Calculated band gaps of crystals that contain lead

I have now computed band gaps for 8 crystals that contain lead with rev-vdW-DF2, running Quantum ESPRESSO 7.5, and the results are collected in the following table. I list the mean atomic mass for reference. It comes from the chemical formula, not from the calculations.

```
crystal             mean atomic mass (u)  band gap (eV)
Pb3O4 (P2_1/c)                      97.9            2.0
Ge3Sn3Pb5C5 (P3m1)                 104.4            0.0
Pb3C5 (Cm)                          85.2            0.0
TiPbCO (P3m1)                       70.8            0.0
HgPbSe2 (R3m)                      141.4            0.5
ZnSnPb2O4 (I4mm)                    82.8            1.2
PbZrO3 (P4mm)                       69.3            2.2
Ge3PbSe2S2 (Imm2)                   80.9            0.4
```

For the 3 entries that contain carbon, I get a mean band gap of 0.0 eV. The other crystals give a mean of 1.3 eV. The values of band gap do not follow the mean atomic mass in any obvious way.